Crystals of space group Amm2: calculated minimum direct gap and volume per atom

This table gives the minimum direct gap and volume per atom for 16 crystals of space group Amm2. The values come from calculations with LDA, done in VASP 6.6.1.

```
crystal     minimum direct gap (eV)  volume per atom (Å³)
La2I3Br3                      1.724                  32.2
MgZnCd2Te4                    0.963                  31.4
AlGa3Sb4                      0.215                  28.0
In4AsP3                       0.294                  25.5
AlGa2InAs4                    0.372                  23.5
Ga4AsP3                       1.265                  20.2
Na5LiS6                       1.596                  19.9
TaNbAg2O6                     1.323                  16.1
PbZrO3                        2.808                  14.1
NbInPb2O6                     2.852                  13.9
BaSrHf2O6                     3.782                  13.7
Sr2ZrHfO6                     3.765                  13.7
VInPb2O6                      2.407                  13.6
CaSnO3                        2.500                  12.9
Sr2TiSnO6                     2.779                  12.3
ZrHf2GeO8                     2.753                  10.5
```

Of all crystals in the table, La2I3Br3 has the largest volume per atom, at 32.2 Å³. The smallest volume per atom belongs to ZrHf2GeO8, at 10.5 Å³. As a tendency, the volume per atom is smaller in crystals whose minimum direct gap is larger. This does not hold for every pair. Compare BaSrHf2O6 with ZrHf2GeO8. The minimum direct gap is larger for BaSrHf2O6 (3.782 eV) than for ZrHf2GeO8 (2.753 eV). Still, the volume per atom of BaSrHf2O6 is larger, at 13.7 Å³ against 10.5 Å³. The mean volume per atom is 13.4 Å³ for the 9 crystals that contain oxygen. It is 25.8 Å³ for the remaining crystals. Densities from LDA are usually slightly too high. This is because the volumes are slightly smaller than measured.